## Table of band gaps: crystals that contain chlorine

We calculated band gaps for 6 crystals that contain chlorine with evGW0@r2SCAN, running VASP. The values follow. The structures used here had been relaxed with HSE06+D3. Mean atomic mass needs no calculation and is derived from the formula.

```json
[
  {"crystal": "GeCl3 (R-3)", "band gap (eV)": 7.1, "mean atomic mass (u)": 45},
  {"crystal": "AsCl3 (R-3)", "band gap (eV)": 7.1, "mean atomic mass (u)": 45},
  {"crystal": "HgCl2 (Pnma)", "band gap (eV)": 5.8, "mean atomic mass (u)": 90},
  {"crystal": "AuCl3 (P2_1/c)", "band gap (eV)": 4.1, "mean atomic mass (u)": 76},
  {"crystal": "HgCl2 (CdI2 type)", "band gap (eV)": 4.0, "mean atomic mass (u)": 90},
  {"crystal": "AsCl5 (C2/m)", "band gap (eV)": 3.4, "mean atomic mass (u)": 42}
]
```

In these data, band gap does not follow mean atomic mass in any clear way.